Using the unnamed code and r2SCAN, the band gap and mean nearest-neighbour distance were calculated for 8 films with (010) faces. The results are tabulated below.

| crystal | crystal structure | film | band gap (eV) | mean nearest-neighbour distance (Å) |
|---|---|---|---|---|
| In3Sb2As(010) | Imm2 | 20.7 Å | 0.41 | 2.712 |
| Mg2Cd3Te3Se2(010) | Cm | 8.9 Å | 2.33 | 2.636 |
| ZnCd2Hg2S5(010) | Cm | 4.1 Å | 2.09 | 2.380 |
| AlCu(010) | C2/m | 4.0 Å | 0.00 | 2.481 |
| CN(010) | Pnnm | 13.2 Å | 0.00 | 1.413 |
| MoAs2(010) | C2/m | 4.9 Å | 0.00 | 2.555 |
| RuAs2(010) | Pnnm | 12.3 Å | 0.44 | 2.421 |
| La3LuO6(010) | Cm | 7.7 Å | 3.24 | 2.237 |

Comparing the band gap with the mean nearest-neighbour distance across the table reveals no consistent pattern. The largest mean nearest-neighbour distance in the table belongs to In3Sb2As(010) (2.712 Å), and the smallest to CN(010) (1.413 Å).